Here you find 10 films that contain oxygen. For each of them, the electron affinity and minimum direct gap were calculated with PBEsol in Quantum ESPRESSO 7.5, and the table shows the results. The crystal structures were relaxed beforehand with PBE, a different method from the one used for these calculations.

```json
[
  {"crystal": "HfSiO4(001)", "crystal structure": "P2_1/c", "film": "5.0 Å", "electron affinity (eV)": 2.77, "minimum direct gap (eV)": 3.4},
  {"crystal": "CO2(100)", "crystal structure": "P4_12_12", "film": "4.1 Å", "electron affinity (eV)": 3.36, "minimum direct gap (eV)": 4.8},
  {"crystal": "PbCO3(010)", "crystal structure": "Pnma", "film": "10.5 Å", "electron affinity (eV)": 3.39, "minimum direct gap (eV)": 3.4},
  {"crystal": "MgZnO2(110)", "crystal structure": "P4/mmm", "film": "10.7 Å", "electron affinity (eV)": 3.51, "minimum direct gap (eV)": 2.5},
  {"crystal": "Al3InO6(100)", "crystal structure": "–", "film": "12 Å, In at the surface", "electron affinity (eV)": 3.60, "minimum direct gap (eV)": 3.0},
  {"crystal": "Zr2WO6(010)", "crystal structure": "–", "film": "8 Å, W at the surface", "electron affinity (eV)": 4.13, "minimum direct gap (eV)": 1.4},
  {"crystal": "LaNbSi2O8(100)", "crystal structure": "I-4m2", "film": "10.4 Å", "electron affinity (eV)": 4.57, "minimum direct gap (eV)": 2.4},
  {"crystal": "Hf2SeO3(100)", "crystal structure": "–", "film": "10 Å, Se at the surface", "electron affinity (eV)": 4.81, "minimum direct gap (eV)": 0.9},
  {"crystal": "TiSiO4(010)", "crystal structure": "Cmmm", "film": "9.5 Å", "electron affinity (eV)": 6.82, "minimum direct gap (eV)": 0.6},
  {"crystal": "SnO2(100)", "crystal structure": "rutile", "film": "14.5 Å", "electron affinity (eV)": 6.84, "minimum direct gap (eV)": 1.1}
]
```

- In most cases, the crystals whose minimum direct gap is larger are those whose electron affinity is smaller.
- CO2(100) and HfSiO4(001) go against this tendency. The minimum direct gap is 4.8 eV for CO2(100) and 3.4 eV for HfSiO4(001), so it is larger for CO2(100), but the electron affinity of CO2(100) is larger: 3.36 eV compared with 2.77 eV.
- Of all crystals in the table, CO2(100) has the largest minimum direct gap (4.8 eV), and TiSiO4(010) has the smallest minimum direct gap (0.6 eV).